Ionisation energy, band gap and electron affinity: films with (101) faces

Each of the 6 films with (101) faces in this table has its ionisation energy, band gap and electron affinity given, calculated with HISS in the unnamed code. The crystal structures were relaxed beforehand with HSE06, a different method from the one used here.

<table>
<tr><th>crystal</th><th>crystal structure</th><th>film</th><th>ionisation energy (eV)</th><th>band gap (eV)</th><th>electron affinity (eV)</th></tr>
<tr><td>GeO2(101)</td><td>P4_12_12</td><td>12.3 Å</td><td>10.438</td><td>6.1</td><td>4.288</td></tr>
<tr><td>BeO(101)</td><td>P4_2/mnm</td><td>4.6 Å</td><td>9.045</td><td>7.8</td><td>1.259</td></tr>
<tr><td>CaWO4(101)</td><td>I4_1/a</td><td>4.7 Å</td><td>9.015</td><td>7.4</td><td>1.601</td></tr>
<tr><td>ScVO4(101)</td><td>I4_1/a</td><td>13.2 Å</td><td>8.199</td><td>4.9</td><td>3.266</td></tr>
<tr><td>CaMoO4(101)</td><td>I4_1/a</td><td>14.2 Å</td><td>7.954</td><td>5.9</td><td>2.007</td></tr>
<tr><td>SrB2C2(101)</td><td>I4/mcm</td><td>8.9 Å</td><td>4.183</td><td>1.4</td><td>2.760</td></tr>
</table>

The ionisation energy ranges from 4.183 eV for SrB2C2(101) up to 10.438 eV for GeO2(101). Crystals with a higher ionisation energy mostly have a larger band gap too. GeO2(101) and BeO(101) go against this. GeO2(101) has the higher ionisation energy, 10.438 eV to 9.045 eV, while its band gap of 6.1 eV is smaller than the 7.8 eV of BeO(101).